This entry gives the calculated birefringence and volume per atom for 12 crystals that contain gallium, obtained with PBEsol in the unnamed plane-wave code.

```
crystal,"birefringence, extraordinary less ordinary index",volume per atom (Å³)
Mg2GaAuS4 (I-42m),-0.1759,21.56
GaIn3O6 (R3),-0.0556,11.91
SrGa2Ge2O8 (P-3),-0.0009,15.17
AlGa2N3 (I-4m2),-0.0051,11.07
Ga4CN2O (I-42m),-0.0044,11.75
LaGaO3 (R-3c),-0.0611,11.69
LaLuGa2O6 (R32),-0.0632,11.23
Mg2GaAgSe4 (I-42m),-0.0708,25.20
MgAlGaSe4 (I-4),0.0595,25.01
Sr2NbGaO6 (Fm-3m),0.0000,12.20
K2GaInS4 (I-4),-0.0807,26.54
Al6GaBP8 (F-43m),0.0000,19.20
```

In these crystals, the birefringence does not follow the volume per atom in any clear way. At 0.0595, the birefringence of MgAlGaSe4 is the highest in the table. The lowest birefringence belongs to Mg2GaAuS4, with -0.1759. Among the crystals that contain aluminium, 3 in number, the birefringence averages 0.0181. Among the rest it averages -0.0570.